### On the density, formation energy, volume per atom and band gap of crystals that contain hydrogen

In this section we turn to 11 crystals that contain hydrogen, whose density, formation energy, volume per atom and band gap were calculated with PBE+D3(BJ) using VASP 6.6.1 and are set out in the table below.

| crystal | density (g/cm³) | formation energy (eV/atom) | volume per atom (Å³) | band gap (eV) |
|---|---|---|---|---|
| AlH4NF4 (I4/mcm) | 2.410 | -1.9975 | 8.34 | 6.601 |
| AlAuH4 (Cmmm) | 6.201 | 0.2422 | 10.18 | 0.000 |
| GaAuH4 (Cmmm) | 6.899 | 0.2834 | 10.86 | 0.000 |
| InAuH4 (Cmmm) | 7.457 | 0.3283 | 11.72 | 0.000 |
| AuBiH4 (Cmmm) | 9.000 | 0.4477 | 12.61 | 0.000 |
| CdHgH2F2 (Cmmm) | 6.773 | -0.6698 | 14.43 | 0.000 |
| LuAuH2F2 (R3m) | 7.812 | -1.5017 | 14.59 | 0.000 |
| AsHS3 (R-3) | 3.527 | 0.1740 | 16.21 | 0.000 |
| CaScH2N (P-6m2) | 1.863 | -0.5066 | 18.01 | 0.610 |
| CaInH2N (P-6m2) | 2.929 | 0.0972 | 19.38 | 0.546 |
| Rb5PH2 (P4/mmm) | 2.613 | -0.1183 | 36.56 | 0.428 |

Of the crystals listed, AuBiH4 has the highest density, 9.000 g/cm³, and CaScH2N the lowest, at 1.863 g/cm³. The band gap broadly moves against the density, so that crystals whose density is higher tend to have a band gap that is smaller. The tendency does not hold everywhere. Compared with CaScH2N, AlH4NF4 has the higher density (2.410 g/cm³ against 1.863 g/cm³) but a band gap that is larger, 6.601 eV against 0.610 eV. The series AlAuH4 6.201 g/cm³, GaAuH4 6.899 g/cm³, InAuH4 7.457 g/cm³ differs only in one element, taken from successively lower rows of the same group, and the density grows at every step. The 5 crystals that contain gold have a mean density of 7.474 g/cm³, whereas the others average 3.353 g/cm³.